Germanium-doped crystals, distance to the site's neighbours, change in volume per atom and density of states near the Fermi level

Table of distance to the site's neighbours, change in volume per atom and density of states near the Fermi level, calculated with HISS in the unnamed code, covering 13 germanium-doped crystals.

```
crystal	crystal structure	defect	mean distance to neighbours (Å)	change in volume (%)	DOS within 0.4 eV of the Fermi level (states/eV per atom)
YC2	I4/mmm	Ge-doped, cell of 24 atoms	1.79	3.54	0.2
HfNi2Si2	I4/mmm	Ge-doped, cell of 45 atoms	2.30	0.44	0.3
AlGa8Ni6	R-3	Ge-doped, cell of 30 atoms	2.38	-0.12	0.2
AlCo	CsCl type	Ge-doped, cell of 32 atoms	2.40	0.06	0.3
Co3Si	P6_3/mmc	Ge-doped, cell of 24 atoms	2.43	1.00	0.5
YSi2	I4_1/amd	Ge-doped, cell of 30 atoms	2.44	0.76	0.3
Ti2SbP	P6_3/mmc	Ge-doped, cell of 32 atoms	2.69	-1.07	0.3
Ti10Ga6C	P-31m	Ge-doped, cell of 51 atoms	2.81	-0.17	0.6
TiAl2	I4_1/amd	Ge-doped, cell of 24 atoms	2.82	-0.48	0.3
Nb3In	Pm-3n	Ge-doped, cell of 32 atoms	2.85	-0.97	1.0
Nb3Sn	Pm-3n	Ge-doped, cell of 32 atoms	2.86	-1.03	0.9
InAs	rock salt	Ge-doped, cell of 32 atoms	2.89	0.54	0.4
InTe	rock salt	Ge-doped, cell of 32 atoms	3.03	-0.62	0.4
```

Where the density of states near the Fermi level is higher, the distance to the site's neighbours tends to be larger as well. Compare Ge-doped Co3Si with Ge-doped TiAl2: Ge-doped Co3Si has the higher density of states near the Fermi level (0.5 states/eV per atom against 0.3 states/eV per atom) but the smaller distance to the site's neighbours (2.43 Å against 2.82 Å).

Ge-doped Nb3In and Ge-doped InTe also go against the trend. Ge-doped Nb3In has the higher density of states near the Fermi level (1.0 states/eV per atom against 0.4 states/eV per atom), yet its distance to the site's neighbours is smaller (2.85 Å against 3.03 Å). Taking only the 3 crystals that contain indium gives a mean distance to the site's neighbours of 2.92 Å. All other entries give 2.49 Å. Range of distance to the site's neighbours: from 1.79 Å for Ge-doped YC2 up to 3.03 Å for Ge-doped InTe.